### Poisson's ratio, elastic constant C44 and density for a set of crystals of space group P3m1 that contain sulfur

The table lists the Poisson's ratio, elastic constant C44 and density of 9 crystals of space group P3m1 that contain sulfur, calculated with rVV10 in the unnamed plane-wave code.

| crystal | Poisson's ratio | C44 (GPa) | density (g/cm³) |
|---|---|---|---|
| W4TeS7 | 0.231 | 14 | 7.7 |
| W4Te3Se3S2 | 0.232 | 15 | 8.8 |
| Hf2TeSe2S | 0.242 | 11 | 7.1 |
| Mo4TeS7 | 0.242 | 14 | 5.2 |
| TaW3Se2S6 | 0.254 | 12 | 7.6 |
| TiSnSe2S2 | 0.275 | 8 | 4.6 |
| In4TeSeS2 | 0.288 | 10 | 5.0 |
| Zr4Te3Se3S2 | 0.369 | 4 | 5.3 |
| HgGeS | 0.391 | 2 | 6.4 |

In the table, W4Te3Se3S2 has the highest elastic constant C44, at 15 GPa, and HgGeS has the lowest elastic constant C44, at 2 GPa. The Poisson's ratio tends to fall as the elastic constant C44 rises. W4Te3Se3S2 and W4TeS7 run against this tendency. W4Te3Se3S2 has the higher elastic constant C44, 15 GPa against 14 GPa, but its Poisson's ratio, 0.232, is higher than the 0.231 of W4TeS7.